Overview of the calculated band gap, formation energy and effective electron mass of crystals that contain caesium

Listed below are the band gap, formation energy and effective electron mass of 17 crystals that contain caesium, as calculated with PBE using VASP 6.6.1.

| crystal | structure | band gap (eV) | formation energy (eV/atom) | electron mass (mₑ) |
|---|---|---|---|---|
| Cs4RbF5 | C2/m | 5.29 | -2.65 | 0.43 |
| Cs2Ca2Br3Cl3 | P-3m1 | 4.29 | -2.17 | 0.52 |
| CsSrBr3 | Pnma | 4.50 | -2.12 | 0.36 |
| CsRbCl2 | P4/mmm | 4.88 | -1.93 | 0.37 |
| Cs2Li2BrCl3 | P-4m2 | 4.56 | -1.88 | 0.41 |
| Cs3Na3Br2O2 | Fmmm | 0.96 | -1.32 | 0.35 |
| CsPbI2Cl | P4/mmm | 1.55 | -1.27 | 0.19 |
| CsKPtBr3Cl3 | R3m | 1.63 | -1.19 | 0.75 |
| Cs2InAuI6 | Pmn2_1 | 0.33 | -0.92 | 0.38 |
| Cs2MnNiI6 | P-3m1 | 0.57 | -0.92 | 1.60 |
| Cs4SnPbSe6 | Cm | 1.07 | -0.87 | 0.66 |
| Cs2Te3 | Cmc2_1 | 0.53 | -0.76 | 0.49 |
| CsAu3S2 | P-3m1 | 2.36 | -0.53 | 0.42 |
| CsRb3Pd2Bi2As2 | Amm2 | 0.45 | -0.44 | 0.23 |
| Cs4LiAgBi2 | C2/m | 0.62 | -0.39 | 0.18 |
| Cs3KAg2Bi2 | Pm | 0.71 | -0.33 | 0.18 |
| CsAlH4 | Pnma | 5.06 | -0.23 | 1.10 |

Among the crystals in the table, 3 contain bismuth. Their mean effective electron mass is 0.20 mₑ, while that of the others is 0.57 mₑ. When the crystals are compared by effective electron mass, no consistent trend in the band gap is observed. It is known that PBE usually gives band gaps smaller than those measured.